**Table of static permittivity, electronic permittivity, volume per atom and effective electron mass: crystals that contain silicon**

This table covers 7 crystals that contain silicon. Their static permittivity, electronic permittivity, volume per atom and effective electron mass come from PBE+D3(BJ) calculations run in the unnamed plane-wave code.

```
crystal     structure  static relative permittivity  electronic relative permittivity  volume per atom (Å³)  electron mass (mₑ)
GeSiC2          P-6m2                         15.77                               9.2                 14.50                0.40
SiSeS            P3m1                         13.55                               8.6                 19.30                0.32
SiSnS4          P-4m2                         10.30                               6.0                 22.93                0.24
Mg2ZnSi3N6         Cm                          9.65                               5.1                 10.66                0.27
SiGeS4          P-4m2                          8.60                               5.8                 21.27                0.42
Si2SeS3            Cm                          5.79                               4.5                 24.76                0.89
SiS2             Ibam                          5.50                               4.3                 23.81                0.91
```

As the volume per atom increases, the static permittivity mostly decreases. SiSeS and Mg2ZnSi3N6 run against this tendency: SiSeS has the larger volume per atom (19.30 Å³ against 10.66 Å³), yet its static permittivity is higher, 13.55 against 9.65. The largest volume per atom in the table belongs to Si2SeS3, at 24.76 Å³, and the smallest to Mg2ZnSi3N6, at 10.66 Å³.